**Density and volume per atom in a set of crystals of space group P4/mmm**

The 20 crystals of space group P4/mmm in the table below are compared by their density and volume per atom, which were computed with the chgnet package at the CHGNet 0.3.0 level. The column for mean atomic mass follows from the formula alone and is therefore not a calculated result.

| crystal | density (g/cm³) | mean atomic mass (u) | volume per atom (Å³) |
|---|---|---|---|
| LuTaPb2O6 | 9.90 | 87 | 14.528 |
| Al2CoPt | 9.71 | 77 | 13.171 |
| RuSnPb2O6 | 8.96 | 73 | 13.538 |
| LuNbPb2O6 | 8.81 | 78 | 14.664 |
| LuVPb2O6 | 8.77 | 74 | 13.945 |
| TiRh | 8.30 | 75 | 15.076 |
| MgZnCu6 | 7.62 | 59 | 12.834 |
| Ba2NbRuO6 | 6.71 | 56 | 13.972 |
| La2TiGaO6 | 6.66 | 49 | 12.247 |
| La2MnAlO6 | 6.48 | 46 | 11.674 |
| Ba2TiSnO6 | 6.41 | 54 | 13.928 |
| MnCuO2 | 5.97 | 38 | 10.461 |
| La2ScTiO6 | 5.95 | 47 | 13.033 |
| Ba2ZrTiO6 | 5.92 | 51 | 14.306 |
| Sr3Zr2HfO9 | 5.82 | 51 | 14.610 |
| Sr3ZrSn2O9 | 5.72 | 49 | 14.229 |
| Sr2TiRuO6 | 5.61 | 42 | 12.437 |
| Sr2TiMnO6 | 5.19 | 37 | 11.962 |
| LiMg6GaO8 | 3.80 | 22 | 9.560 |
| Mg2SeS | 3.44 | 40 | 19.256 |

The density and the mean atomic mass appear to be linked, since a higher density generally comes with a higher mean atomic mass in this set. An example that breaks the trend is La2MnAlO6, whose density of 6.48 g/cm³ is higher than the 5.82 g/cm³ of Sr3Zr2HfO9, but whose mean atomic mass of 46 u is lower than the 51 u of Sr3Zr2HfO9. Although the atoms of Sr3Zr2HfO9 are heavier, it is the less dense of the two. This is because they take up more room, with a volume per atom of 14.610 Å³ compared with 11.674 Å³ for La2MnAlO6, and density is the mean atomic mass divided by the volume per atom. The crystals MnCuO2 and Sr3ZrSn2O9 break the pattern as well, since MnCuO2 combines the higher density of the two (5.97 g/cm³ vs. 5.72 g/cm³) with a lower mean atomic mass (38 u vs. 49 u). Density is the mean atomic mass divided by the volume per atom, so heavier atoms can be offset by a larger volume. This is what happens for Sr3ZrSn2O9: its volume per atom is 14.229 Å³, compared with 10.461 Å³ for MnCuO2, which makes it the less dense of the two even though its atoms are heavier. The series LuVPb2O6 8.77 g/cm³, LuNbPb2O6 8.81 g/cm³, LuTaPb2O6 9.90 g/cm³ shows a steady rise in density as one element is replaced by the next one down its group. Of all the crystals in the table, LuTaPb2O6 has the highest density at 9.90 g/cm³, while Mg2SeS has the lowest density at 3.44 g/cm³.

This type of calculation does not reveal whether each of these crystals can be made, and some of them have only been proposed on paper.